Maximum atomic spin moment and density of states near the Fermi level for a set of films with (0001) faces that contain cobalt

The table covers 9 films with (0001) faces that contain cobalt. Their maximum atomic spin moment and density of states near the Fermi level were not measured but calculated, using PBE as implemented in SIESTA 5.4.2. The structures used here had first been relaxed with PBEsol.

```
crystal          crystal structure                     film  max. spin moment of an atom (μB)  DOS within 0.2 eV of the Fermi level (states/eV per atom)
FeCo2(0001)                  P-3m1                   18.2 Å                              2.45                                                       1.14
Co2Pd(0001)                      –  12 Å, Pd at the surface                              1.77                                                       0.87
Co(0001)                  P6_3/mmc                    9.9 Å                              1.74                                                       1.03
Co2Ir(0001)                      –  12 Å, Ir at the surface                              1.70                                                       0.98
Co2Ru(0001)                      –  12 Å, Ru at the surface                              1.62                                                       1.13
TaCo3(0001)                      –  10 Å, Co at the surface                              1.09                                                       0.85
Co3W(0001)                P6_3/mmc                    6.1 Å                              0.74                                                       0.98
Ta5Co9Ag6(0001)                  –  10 Å, Ag at the surface                              0.52                                                       0.65
Ta5Al6Co9(0001)                  –  10 Å, Al at the surface                              0.35                                                       0.70
```

In most pairs of crystals, the one with the larger maximum atomic spin moment also had the higher density of states near the Fermi level. An example that did not follow was Co2Pd(0001) against Co2Ru(0001). The maximum atomic spin moment was 1.77 μB for Co2Pd(0001) and 1.62 μB for Co2Ru(0001), yet the density of states near the Fermi level of Co2Pd(0001) (0.87 states/eV per atom) was lower than that of Co2Ru(0001) (1.13 states/eV per atom). The 3 crystals that contain tantalum had a mean density of states near the Fermi level of 0.73 states/eV per atom, the others one of 1.02 states/eV per atom. The highest density of states near the Fermi level in the table belonged to FeCo2(0001) (1.14 states/eV per atom), the lowest to Ta5Co9Ag6(0001) (0.65 states/eV per atom).